Listed below are 9 films that contain caesium together with their surface energy and band gap. These values were obtained from calculations with PBEsol performed in VASP.

| crystal | crystal structure | film | surface energy (J/m²) | band gap (eV) |
|---|---|---|---|---|
| CsInO2(11-20) | P6_3/mmc | 3.4 Å | 0.2 | 2.3 |
| CsRbPt3S4(110) | Fmm2 | 11.0 Å | 0.9 | 0.0 |
| CsSrBr3(001) | Pnma | 8.1 Å | 0.2 | 4.2 |
| Cs2PtC2(11-20) | P-3m1 | 11.2 Å | 0.3 | 0.9 |
| CsAuO(100) | Cmcm | 8.7 Å | 0.2 | 1.1 |
| Cs3HF2(001) | Immm | 6.4 Å | 0.3 | 2.8 |
| Cs2IF(100) | P4/mbm | 4.4 Å | 0.1 | 2.6 |
| CsFe2SiAs(100) | I4mm | 7.3 Å | 0.9 | 0.0 |
| CsCl(001) | rock salt | 6.9 Å | 0.1 | 4.7 |

In most cases, a higher surface energy was accompanied by a smaller band gap. An exception to this tendency was Cs3HF2(001): its surface energy was higher than that of CsAuO(100) (0.3 J/m² against 0.2 J/m²), yet its band gap was larger (2.8 eV against 1.1 eV).